We calculated the volume per atom and density of 11 crystals of two elements with PBE+D3(BJ), running the calculations in VASP. The table gathers the results. The mean atomic mass was not calculated in the usual sense. You can get it from the formula alone.

| crystal | volume per atom (Å³) | density (g/cm³) | mean atomic mass (u) |
|---|---|---|---|
| CsI (CsCl type) | 47.6 | 4.5 | 130 |
| RbAs2 (R-3m) | 30.7 | 4.2 | 78 |
| SnSe2 (Amm2) | 28.1 | 5.5 | 92 |
| NbTe2 (C2/m) | 25.0 | 7.7 | 116 |
| HgSe (P3_121) | 23.5 | 9.9 | 140 |
| MnCl2 (R-3m) | 22.5 | 3.1 | 42 |
| Al2Au (antifluorite) | 17.9 | 7.8 | 84 |
| ZrS (rock salt) | 17.3 | 5.9 | 62 |
| TiPd (CsCl type) | 15.3 | 8.4 | 77 |
| VMn (CsCl type) | 11.5 | 7.7 | 53 |
| VN2 (I4/mcm) | 7.5 | 5.8 | 26 |

For volume per atom, the table runs from 7.5 Å³ for VN2 up to 47.6 Å³ for CsI. As a rough rule, crystals with a higher mean atomic mass also tend to have a larger volume per atom. HgSe and RbAs2 run against this tendency. HgSe has the higher mean atomic mass of the two (140 u and 78 u), while its volume per atom is smaller (23.5 Å³ and 30.7 Å³).